Here we compare 11 single layers by their electron affinity, ionisation energy, mean nearest-neighbour distance and minimum direct gap. The values are not measured but calculated, with PW91 in GPAW 26.7.0.

| crystal | electron affinity (eV) | ionisation energy (eV) | mean nearest-neighbour distance (Å) | minimum direct gap (eV) |
|---|---|---|---|---|
| PtO2 | 5.37 | 7.0 | 2.05 | 2.1 |
| PtS2 | 4.69 | 6.4 | 2.40 | 1.9 |
| CaCdCl4 | 4.06 | 8.1 | 2.69 | 4.1 |
| TiSeS | 5.75 | 6.3 | 2.49 | 1.0 |
| InCl3 | 4.50 | 8.3 | 2.56 | 3.8 |
| PtSe2 | 4.43 | 5.8 | 2.53 | 1.5 |
| ZrSe2 | 5.17 | 5.7 | 2.70 | 1.1 |
| BN | 1.28 | 5.9 | 1.45 | 4.7 |
| WTe2 | 3.71 | 4.8 | 2.74 | 1.1 |
| PtTe2 | 4.10 | 4.8 | 2.70 | 1.0 |
| BiCl3 | 4.51 | 7.8 | 2.75 | 3.3 |

A similar ionisation energy does not mean a similar minimum direct gap. For PtSe2 the values are 5.8 eV and 1.5 eV, for BN they are 5.9 eV and 4.7 eV. As a rule, though not always, the crystals whose ionisation energy is higher are also those whose minimum direct gap is larger. The tendency has exceptions. One is PtO2, which has a higher ionisation energy than BN (7.0 eV against 5.9 eV) but a minimum direct gap of 2.1 eV, smaller than the 4.7 eV of BN. A similar departure is seen with TiSeS and PtSe2. The ionisation energy of TiSeS is higher than that of PtSe2, 6.3 eV against 5.8 eV, but its minimum direct gap, 1.0 eV, is smaller than that of PtSe2, which is 1.5 eV.